### Mean nearest-neighbour distance and energy above the bulk for a set of sheets that contain selenium

The table lists the mean nearest-neighbour distance and energy above the bulk of 17 sheets that contain selenium, calculated with PET-OMat-S+D3(BJ) in UPET.

```json
[
  {"crystal": "BiSb5Te6Se3", "form": "single layer", "mean nearest-neighbour distance (Å)": 2.9792, "energy above the bulk (J/m²)": 0.388},
  {"crystal": "Bi2Sb2Te2Se3S", "form": "single layer", "mean nearest-neighbour distance (Å)": 2.8505, "energy above the bulk (J/m²)": 0.359},
  {"crystal": "Sb2As2Te5Se", "form": "single layer", "mean nearest-neighbour distance (Å)": 2.8485, "energy above the bulk (J/m²)": 0.419},
  {"crystal": "Sb2TeSeS", "form": "3 layers", "mean nearest-neighbour distance (Å)": 2.7931, "energy above the bulk (J/m²)": 0.352},
  {"crystal": "Sn4Se7S", "form": "single layer", "mean nearest-neighbour distance (Å)": 2.6908, "energy above the bulk (J/m²)": 0.352},
  {"crystal": "In4Te2SeS", "form": "single layer", "mean nearest-neighbour distance (Å)": 2.6708, "energy above the bulk (J/m²)": 0.302},
  {"crystal": "GaInTeSe", "form": "4 layers", "mean nearest-neighbour distance (Å)": 2.6436, "energy above the bulk (J/m²)": 0.310},
  {"crystal": "SrSbSe3", "form": "2 layers", "mean nearest-neighbour distance (Å)": 2.6374, "energy above the bulk (J/m²)": 0.281},
  {"crystal": "HfSn3Se4S4", "form": "single layer", "mean nearest-neighbour distance (Å)": 2.6198, "energy above the bulk (J/m²)": 0.334},
  {"crystal": "Sn3Se2S4", "form": "single layer", "mean nearest-neighbour distance (Å)": 2.6132, "energy above the bulk (J/m²)": 0.328},
  {"crystal": "Sn2SeS3", "form": "2 layers", "mean nearest-neighbour distance (Å)": 2.6045, "energy above the bulk (J/m²)": 0.341},
  {"crystal": "GaIn5Se5S", "form": "single layer", "mean nearest-neighbour distance (Å)": 2.5841, "energy above the bulk (J/m²)": 0.300},
  {"crystal": "HfSnSe2S2", "form": "single layer", "mean nearest-neighbour distance (Å)": 2.5811, "energy above the bulk (J/m²)": 0.338},
  {"crystal": "SbSe2", "form": "2 layers", "mean nearest-neighbour distance (Å)": 2.5401, "energy above the bulk (J/m²)": 0.522},
  {"crystal": "TaInSe2S2", "form": "2 layers", "mean nearest-neighbour distance (Å)": 2.5205, "energy above the bulk (J/m²)": 0.416},
  {"crystal": "Mo3TeSeS4", "form": "3 layers", "mean nearest-neighbour distance (Å)": 2.4439, "energy above the bulk (J/m²)": 0.539},
  {"crystal": "CdPSe3", "form": "single layer", "mean nearest-neighbour distance (Å)": 2.3292, "energy above the bulk (J/m²)": 0.304}
]
```

Energy above the bulk and mean nearest-neighbour distance show no systematic correlation here. The mean nearest-neighbour distance ranges from 2.3292 Å for CdPSe3 to 2.9792 Å for BiSb5Te6Se3.